Let's start with the table. It has 6 films with (11-20) faces, and the band gap and electron affinity for each come from calculations with MS2 in GPAW. One thing to keep in mind: the structures were relaxed beforehand with a different method, r2SCAN.

| crystal | crystal structure | film | band gap (eV) | electron affinity (eV) |
|---|---|---|---|---|
| Ba2Li2CS(11-20) | P-6m2 | 8.3 Å | 0.275 | 2.02 |
| Al2GaAs3(11-20) | P3m1 | 8.0 Å | 1.383 | 4.12 |
| SiGe(11-20) | wurtzite | 11.9 Å, H-capped | 1.570 | 3.19 |
| In2SbAs(11-20) | P3m1 | 4.4 Å | 1.607 | 3.65 |
| SiGe3(11-20) | R3m | 6.0 Å, H-capped | 1.817 | 3.07 |
| AlGa4As5(11-20) | R3m | 4.0 Å | 1.849 | 3.65 |

Knowing the electron affinity of a crystal in this table doesn't really tell you much about its band gap. For band gap, the two ends are AlGa4As5(11-20) at 1.849 eV and Ba2Li2CS(11-20) at 0.275 eV.